Listed here are 8 crystals of space group P3m1 with their density and mean nearest-neighbour distance, as calculated with PBE+D3(BJ) in VASP 6.6.1. The mean atomic mass in the table is not a result of the calculations. It follows directly from the formula.

| crystal | mean atomic mass (u) | density (g/cm³) | mean nearest-neighbour distance (Å) |
|---|---|---|---|
| WMo3Se4S4 | 76.32 | 6.86 | 2.46 |
| CuBiSe2 | 107.62 | 6.78 | 2.52 |
| Bi2TeSe | 156.13 | 8.26 | 3.02 |
| NbBiC2 | 81.48 | 7.91 | 2.19 |
| SnTeSe | 108.43 | 6.65 | 2.90 |
| Hf3Se5S | 106.93 | 7.47 | 2.64 |
| VW3Se8 | 102.85 | 8.63 | 2.52 |
| AlGa2As3 | 65.20 | 4.74 | 2.46 |

No crystal here exceeds the density of VW3Se8, which is 8.63 g/cm³, and none falls below that of AlGa2As3, which is 4.74 g/cm³. Knowing the mean atomic mass of a crystal in this table tells little about its density.